# Computed densities of states near the Fermi level for crystals that contain tantalum

The following table gives calculated values of densities of states near the Fermi level for 10 crystals that contain tantalum. The calculations were carried out in VASP at the PBE level. The geometries entering the calculations had been obtained earlier by relaxation with PBEsol. Unlike the other columns, the mean atomic mass was not calculated but derived from the formula of each crystal.

```
crystal             DOS within 0.2 eV of the Fermi level (states/eV per atom)  mean atomic mass (u)
Zr2HfTaSi4 (Pmmm)                                                        0.49                  81.8
ScTaSiGe (Pmc2_1)                                                        0.24                  81.7
TaVC (P3m1)                                                              0.38                  81.3
Li2TaNbSe6 (P4/m)                                                        0.25                  76.2
Ba2TaBiO6 (P4/mmm)                                                       0.10                  76.1
Sc3Ta3Al2N2 (Amm2)                                                       0.55                  76.0
TaNbN2 (P4/mmm)                                                          0.40                  75.5
Sr2TaBiO6 (P4/mmm)                                                       0.11                  66.1
TaVC2 (R3m)                                                              0.55                  64.0
TiTaNbC3 (Imm2)                                                          0.32                  59.6
```

Across this table, the density of states near the Fermi level and the mean atomic mass show no clear relation to each other.